**Point defects in crystals that contain oxygen: maximum gap near the Fermi level and maximum atomic spin moment**

This table summarizes calculated values of maximum gap near the Fermi level and maximum atomic spin moment for 11 point defects in crystals that contain oxygen. Each value comes from PBEsol, as implemented in Quantum ESPRESSO 7.5.

| crystal | crystal structure | defect | max. gap near the Fermi level (eV) | max. spin moment of an atom (μB) |
|---|---|---|---|---|
| GeO2 | P3_221 | 11.1% Al | 3.111 | 0.2 |
| ScZnGaO4 | R3m | Zn vacancy, cell of 27 atoms | 2.553 | 0.4 |
| Sr3HfTi2O9 | Cmmm | Bi-doped, cell of 30 atoms | 1.253 | 0.1 |
| Li2ZrTeO6 | R3 | Zr vacancy, cell of 39 atoms | 2.276 | 0.5 |
| ZnO | P4_2/mnm | Ag-doped, cell of 32 atoms | 0.405 | 0.3 |
| Li2ZrWO6 | R3 | Nb-doped, cell of 40 atoms | 3.103 | 0.2 |
| AlGaO3 | R3c | Cd-doped, cell of 40 atoms | 3.344 | 0.1 |
| ZrO2 | I4_1/amd | N-doped, cell of 30 atoms | 2.441 | 0.6 |
| HfTiO4 | P2_1 | 25% Nb | 2.724 | 0.2 |
| Zr3SiO8 | P-43m | Ga-doped, cell of 48 atoms | 3.998 | 0.0 |
| FeOF | Pmn2_1 | O vacancy, cell of 23 atoms | 0.309 | 3.2 |

On the whole, the maximum atomic spin moment is smaller where the maximum gap near the Fermi level is larger, although the trend is not strict. Not every pair follows this pattern. Although the Zn vacancy in ScZnGaO4 has a larger maximum gap near the Fermi level than Bi-doped Sr3HfTi2O9, 2.553 eV versus 1.253 eV, its maximum atomic spin moment of 0.4 μB is larger than that of Bi-doped Sr3HfTi2O9, which is 0.1 μB.